### Density and lattice parameter a of crystals with the Heusler structure

Using SevenNet-l3i5 in SevenNet 0.13.0, we calculated the density and lattice parameter a of 8 crystals with the Heusler structure, and the results are listed below. For mean atomic mass, the formula is all that is needed, so this column is not a calculated property.

<table>
<tr><th>crystal</th><th>mean atomic mass (u)</th><th>density (g/cm³)</th><th>a (Å)</th></tr>
<tr><td>Li2InPb</td><td>84.0</td><td>6.57</td><td>6.98</td></tr>
<tr><td>BeCo2Si</td><td>38.7</td><td>6.68</td><td>5.36</td></tr>
<tr><td>MnAlCo2</td><td>49.9</td><td>7.17</td><td>5.70</td></tr>
<tr><td>TiMnCo2</td><td>55.2</td><td>7.33</td><td>5.85</td></tr>
<tr><td>MnGaCo2</td><td>60.6</td><td>8.61</td><td>5.72</td></tr>
<tr><td>Mg2PdPt</td><td>87.5</td><td>9.05</td><td>6.36</td></tr>
<tr><td>TiNbRu2</td><td>85.7</td><td>9.20</td><td>6.28</td></tr>
<tr><td>ScZn2Au</td><td>93.2</td><td>9.27</td><td>6.44</td></tr>
</table>

On the whole, mean atomic mass and lattice parameter a go together here: where the mean atomic mass is higher, the lattice parameter a is usually larger too. Exceptions exist. Take Mg2PdPt: its mean atomic mass, 87.5 u, is higher than that of Li2InPb, 84.0 u. Yet its lattice parameter a, 6.36 Å, is smaller than that of Li2InPb, 6.98 Å.

On average, the lattice parameter a is 5.66 Å for the 4 crystals that contain cobalt, and 6.52 Å for the others. The table spans lattice parameter a values from 5.36 Å for BeCo2Si up to 6.98 Å for Li2InPb.